Crystals that contain silicon: density of states near the Fermi level, mean nearest-neighbour distance and density

The table below lists the density of states near the Fermi level, mean nearest-neighbour distance and density of 14 crystals that contain silicon, calculated with r2SCAN in the unnamed plane-wave code. The column of mean atomic mass derives from the chemical formula rather than from the calculations.

\begin{tabular}{lrrrr}
\hline
crystal & mean atomic mass (u) & DOS within 0.2 eV of the Fermi level (states/eV per atom) & mean nearest-neighbour distance (Å) & density (g/cm³) \\
\hline
CoPt2W2Si4 (P3m1) & 103.23 & 0.489 & 2.4055 & 10.9 \\
WMoSiGe (P3m1) & 95.13 & 0.333 & 2.5155 & 10.3 \\
Pt2Si3 (P6\_3/mmc) & 94.88 & 0.251 & 2.4610 & 9.9 \\
WMoSi3Ge (P4mm) & 72.78 & 0.075 & 2.5932 & 8.8 \\
TiTaSi (P3m1) & 85.63 & 0.601 & 2.6863 & 8.5 \\
Pd5Si3Ge2 (C2/m) & 76.16 & 0.328 & 2.4251 & 8.0 \\
TiNi2PtSi4 (Pm) & 59.08 & 0.532 & 2.3750 & 7.0 \\
TiMoSi (Fmmm) & 57.30 & 0.788 & 2.5422 & 6.4 \\
CoNi2Mo2Si4 (P3m1) & 53.40 & 0.433 & 2.3319 & 6.4 \\
Ti3Mo3Si4 (Amm2) & 54.38 & 0.672 & 2.4724 & 6.2 \\
VCoSi2 (P4/mmm) & 41.51 & 0.742 & 2.4922 & 6.0 \\
CuSi2 (I4/mcm) & 39.91 & 0.390 & 2.4294 & 4.9 \\
SrSi2Sn2 (P-3m1) & 76.24 & 0.232 & 2.7979 & 4.7 \\
SiSnP2 (I-42d) & 52.19 & 0.118 & 2.4021 & 4.0 \\
\hline
\end{tabular}

Of all entries, TiMoSi has the highest density of states near the Fermi level (0.788 states/eV per atom) and WMoSi3Ge the lowest (0.075 states/eV per atom). Between density of states near the Fermi level and mean atomic mass, the table shows no evident trend. Split by whether they contain titanium, the crystals give mean values of density of states near the Fermi level of 0.648 states/eV per atom for the 4 that do and 0.339 states/eV per atom for those that do not.